For 10 crystals of three elements, the formation energy, bulk modulus, longitudinal speed of sound and shear modulus were obtained from PBE calculations in VASP and are collected in the following table.

| crystal | structure | formation energy (eV/atom) | bulk modulus (GPa) | longitudinal speed of sound (km/s) | shear modulus (GPa) |
|---|---|---|---|---|---|
| TiCrN2 | P4/mmm | -1.09 | 261.22 | 9.18 | 166.3 |
| TiSiO4 | F-43m | -2.92 | 112.13 | 8.87 | 25.7 |
| Ga6P5N | P31m | -0.36 | 85.47 | 6.10 | 54.9 |
| Ni3Si2Ge | Pmmn | -0.36 | 157.64 | 5.83 | 56.9 |
| Hf3SnO8 | P-43m | -3.01 | 221.05 | 5.34 | 40.4 |
| Sr4P2O | I4/mmm | -1.55 | 50.23 | 5.00 | 33.4 |
| NaLiCl2 | P4/mmm | -1.80 | 27.13 | 4.90 | 16.7 |
| GaAuO2 | P6_3/mmc | -1.16 | 151.64 | 4.76 | 54.2 |
| LiIn2Ru | Heusler | -0.14 | 96.01 | 4.33 | 41.4 |
| GaIn2Sb3 | I-4m2 | -0.12 | 38.96 | 3.53 | 20.9 |

The lowest bulk modulus is obtained for NaLiCl2, with 27.13 GPa, and the highest for TiCrN2, with 261.22 GPa. On the whole, crystals with a higher bulk modulus are found to have a higher shear modulus. An exception is found for Hf3SnO8 and Ga6P5N. The bulk modulus of Hf3SnO8 is higher (221.05 GPa against 85.47 GPa), yet its shear modulus is lower (40.4 GPa against 54.9 GPa).